Band gap and effective electron mass of crystals of space group P-3c1 that contain oxygen

The numbers in this table are calculated, not measured: band gap and effective electron mass for 7 crystals of space group P-3c1 that contain oxygen, from PBE runs in VASP. The column for mean atomic mass is just taken from the formula, no calculation involved. Band gaps calculated with PBE are usually smaller than measured ones.

| crystal | mean atomic mass (u) | band gap (eV) | electron mass (mₑ) |
|---|---|---|---|
| CaSc2Si2O8 | 24 | 4.8 | 0.56 |
| BaSc2Si2O8 | 32 | 4.5 | 0.55 |
| CaGa2Si2O8 | 28 | 3.8 | 0.45 |
| Sc2CdSi2O8 | 30 | 3.7 | 0.80 |
| CaIn2Si2O8 | 35 | 2.7 | 0.46 |
| Mg4Sb2O9 | 32 | 2.7 | 0.33 |
| Mg4Bi2O9 | 44 | 1.1 | 0.25 |

Band gap and effective electron mass tend to go up together here: where the band gap is larger, the effective electron mass is mostly larger as well. Not every pair follows it. For BaSc2Si2O8 the band gap is 4.5 eV and for Sc2CdSi2O8 it is 3.7 eV, but the effective electron mass of BaSc2Si2O8 (0.55 mₑ) is smaller than that of Sc2CdSi2O8 (0.80 mₑ).